This table records the work function and surface energy obtained for 14 films that contain aluminium. All values were calculated with PBEsol in VASP 6.6.1.

\begin{tabular}{lrrrr}
\hline
crystal & crystal structure & film & work function (eV) & surface energy (J/m²) \\
\hline
Al2GaBSb2As2(010) & Cm & 6.0 Å & 5.063 & 0.701 \\
ZnAlPd4(100) & Pmn2\_1 & 4.1 Å & 4.778 & 1.739 \\
TiTaAl2Ru4(11-20) & R-3m & 8.6 Å & 4.678 & 2.760 \\
Al4Cu(110) & I4/mmm & 4.0 Å & 4.510 & 1.263 \\
Al5NiAg2(110) & Pmm2 & 7.0 Å & 4.352 & 0.774 \\
Al3Cu(010) & R-3m & 5.6 Å & 4.275 & 1.152 \\
TiAl4Ni(010) & Amm2 & 7.8 Å & 4.272 & 1.654 \\
AlCuAg2(11-20) & P3m1 & 5.7 Å & 4.219 & 1.262 \\
Al3Cu2(001) & Immm & 6.9 Å & 3.990 & 1.024 \\
LaTiAl4(11-20) & P6/mmm & 6.7 Å & 3.958 & 1.260 \\
LaAl2Pd2(100) & P4/nmm & 8.8 Å & 3.917 & 1.320 \\
Al3Ni(010) & Pnma & 7.3 Å & 3.743 & 1.742 \\
YAl(110) & CsCl type & 12.6 Å & 3.543 & 1.258 \\
Hf6Al2CN(110) & C2/m & 12.7 Å & 3.412 & 2.532 \\
\hline
\end{tabular}

At 2.760 J/m², TiTaAl2Ru4(11-20) showed the highest surface energy of the table. Al2GaBSb2As2(010) showed the lowest surface energy, at 0.701 J/m². No clear relation between work function and surface energy was seen in this table. Averaged over the 3 crystals that contain titanium, the surface energy was 1.891 J/m². For the remaining crystals the mean was 1.342 J/m².